Crystals that contain aluminium, calculated band gaps

Listed are 11 crystals that contain aluminium with their band gaps, as calculated with HSE06 in VASP. The calculations use structures relaxed with r2SCAN. Unlike the other columns, the mean atomic mass comes from the formula alone.

```
crystal,structure,mean atomic mass (u),band gap (eV)
AlGaIn8Sb10,Cm,111.6,0.496
AlTlAsP,P3m1,84.3,0.380
Al7Ga2InSb6As4,Pm,73.7,1.073
AlCuSe2,P-4m2,62.1,1.919
Al2In3AsP2N2,Pm,56.3,0.000
AlAs,rock salt,51.0,0.000
GaAlP2,Pmn2_1,39.7,2.319
Al3Ga3AsN5,P3m1,36.3,0.000
Al5GaP6,P3m1,32.5,2.224
LiNb2AlO6,Pmm2,31.6,0.000
Sc2AlN3,P-3m1,26.5,1.435
```

In this set, the mean atomic mass does not follow the band gap in any clear way. The mean band gap is 0.291 eV for the 5 crystals that contain arsenic and 1.399 eV for the remainder. These results say nothing about whether each crystal can be made, and some of them exist only as calculated structures.